The table below collects the minimum optical phonon frequency, bulk modulus and elastic constant C44 of 17 crystals that contain aluminium, all of which were calculated at the MACE-MPA-0 level with MACE.

| crystal | min. optical phonon at Γ (cm⁻¹) | bulk modulus (GPa) | C44 (GPa) |
|---|---|---|---|
| AlNi2W (Heusler) | 109.28 | 198 | 88.3 |
| Al5Ni4Cu (P-6m2) | 61.17 | 130 | 78.5 |
| AlGa2As3 (P3m1) | 55.43 | 71 | 29.3 |
| NbAl12 (Im-3) | 126.85 | 87 | 39.1 |
| AlCuAg2 (P3m1) | 54.72 | 90 | 33.5 |
| Hf4Al3C6 (P6_3/mmc) | 31.59 | 236 | 151.2 |
| Ca2TaAlO6 (P4/mmm) | 14.12 | 180 | 78.6 |
| SrNbAl2O6 (P4/mmm) | -306.85 | 186 | 133.7 |
| Lu2YAlO6 (R32) | -169.00 | 126 | 32.6 |
| CdAl2O4 (R3m) | 90.07 | 141 | 21.1 |
| AlGaAu (P4mm) | 56.92 | 69 | 18.6 |
| MgAlAu2 (P6_3/mmc) | 36.43 | 99 | 29.5 |
| AlGaIn3As5 (R3m) | 31.91 | 55 | 20.1 |
| Al2CoNi3 (P4mm) | 121.77 | 157 | 124.3 |
| La2AlGaO6 (R-3) | 41.67 | 180 | 86.8 |
| Al6As2C3 (R-3m) | 49.07 | 109 | 29.0 |
| AlNiCu2 (R3m) | 91.01 | 134 | 54.8 |

The highest bulk modulus in the set belongs to Hf4Al3C6 (236 GPa), and the lowest to AlGaIn3As5 (55 GPa). On the whole, the elastic constant C44 and the bulk modulus rise together: where the elastic constant C44 is higher, the bulk modulus is usually higher too.

One pair that goes against it is NbAl12 and CdAl2O4. Although NbAl12 has the higher elastic constant C44, 39.1 GPa compared with 21.1 GPa, its bulk modulus of 87 GPa is lower than the 141 GPa of CdAl2O4. For the 3 crystals that contain arsenic, the mean bulk modulus comes to 78 GPa, and for the remaining crystals to 144 GPa. Following common practice, imaginary phonon frequencies are listed as negative numbers in the table, so any negative entry signals that the structure, as given, is not stable.